For this exercise, the gap between filled and empty levels and maximum atomic spin moment of 11 point defects in crystals that contain oxygen were calculated with HSE06@PBE, using GPAW, and collected in the table below. The structures used here had first been relaxed with a different method, LDA.

```
crystal,crystal structure,defect,gap between filled and empty levels (eV),max. spin moment of an atom (μB)
Rb3TaO8,I-42m,"N-doped, cell of 24 atoms",3.22,0.246
TaNbO5,Pm,"N-doped, cell of 28 atoms",2.11,0.264
Ta2O5,Cmmm,10% N,2.38,0.240
Y2O3,R-3c,"As-doped, cell of 30 atoms",1.20,0.272
MgZnO2,P-4m2,"Ag-doped, cell of 32 atoms",1.09,0.323
SnO2,rutile,"12.5% N, +3% biaxial strain in the (001) plane",2.70,0.312
HfSn3O8,C2/m,"N-doped, cell of 24 atoms",3.09,0.305
Al2O3,C2/m,"Zr-doped, cell of 30 atoms",1.66,0.504
LiAlC2O6,R-3,"N-doped, cell of 40 atoms",3.37,0.294
Zr3HfO8,Pmm2,"N-doped, cell of 24 atoms",1.53,0.228
WO3,P-42_1m,"O interstitial, cell of 33 atoms",2.40,1.047
```

Knowing the maximum atomic spin moment of a crystal in this set did not tell us much about its gap between filled and empty levels. In this set, the maximum atomic spin moment ranged from 0.228 μB for N-doped Zr3HfO8 to 1.047 μB for the O interstitial in WO3.